# Films with (11-20) faces compared by minimum direct gap, ionisation energy and electron affinity

This entry covers 10 films with (11-20) faces. Their minimum direct gap, ionisation energy and electron affinity were calculated with PBE, using VASP.

```
crystal          crystal structure             film  minimum direct gap (eV)  ionisation energy (eV)  electron affinity (eV)
Hg2TeSe(11-20)                P3m1            6.9 Å                      1.0                     5.4                     4.4
GaBP2(11-20)                  P3m1            8.8 Å                      1.1                     5.0                     4.3
In5As4N(11-20)                 R3m            6.3 Å                      0.6                     4.9                     4.4
Si3Sn(11-20)                   R3m  8.1 Å, H-capped                      1.2                     4.7                     3.5
SiSn3(11-20)                   R3m  9.0 Å, H-capped                      0.8                     4.6                     3.9
SiSn(11-20)                   R-3m  8.5 Å, H-capped                      0.9                     4.5                     3.7
Sn5Se3S2(11-20)               R-3m            6.3 Å                      0.4                     4.5                     4.1
NaLaSeO(11-20)                 R3m           12.0 Å                      1.8                     4.1                     2.3
Y2O3(11-20)                  P-3m1            5.5 Å                      2.2                     3.8                     1.7
Mg4SiGe(11-20)                R-3m            4.5 Å                      0.4                     3.8                     3.4
```

A higher ionisation energy usually goes with a larger electron affinity here. This is a tendency, not a strict rule. Compare Si3Sn(11-20) with Sn5Se3S2(11-20). The ionisation energy of Si3Sn(11-20) is higher, at 4.7 eV versus 4.5 eV. Its electron affinity, at 3.5 eV versus 4.1 eV, is smaller all the same.